### Memo on mean nearest-neighbour distance and formation energy of crystals that contain antimony

This memo covers 13 crystals that contain antimony. For each one the table gives the mean nearest-neighbour distance and formation energy, calculated with PBEsol in VASP 6.6.1.

| crystal | mean nearest-neighbour distance (Å) | formation energy (eV/atom) |
|---|---|---|
| LaFeSb2O6 (R3) | 2.0543 | -1.758 |
| SrSb2O6 (P-31m) | 2.0659 | -2.018 |
| Sr2GaSbO6 (I4/m) | 2.1001 | -2.350 |
| In4Sb2PN (Pmm2) | 2.5297 | 0.096 |
| Al3GaIn6B2Sb12 (P1) | 2.5599 | 0.094 |
| In3SbS4 (I-42m) | 2.6257 | -0.155 |
| AlIn4Sb2As3 (R3m) | 2.6470 | -0.138 |
| Ga2InSb3 (Cm) | 2.6734 | -0.087 |
| In5Sb2As3 (I-4m2) | 2.7005 | -0.128 |
| Nb12Bi3Sb (Fm-3) | 2.7109 | -0.114 |
| InSbS2 (R-3m) | 2.8272 | -0.293 |
| NaSnSb (P4/nmm) | 3.0602 | -0.129 |
| BaCaSb4 (Pm) | 3.0884 | -0.683 |

Within this table, the mean nearest-neighbour distance does not follow the formation energy in either direction. Mean formation energy: -2.042 eV/atom for the 3 crystals that contain oxygen, -0.154 eV/atom for the others. No crystal in the table exceeds In4Sb2PN in formation energy (0.096 eV/atom), and none falls below Sr2GaSbO6 (-2.350 eV/atom). Some of these crystals exist only on paper, and calculations like these do not show which of them can be made.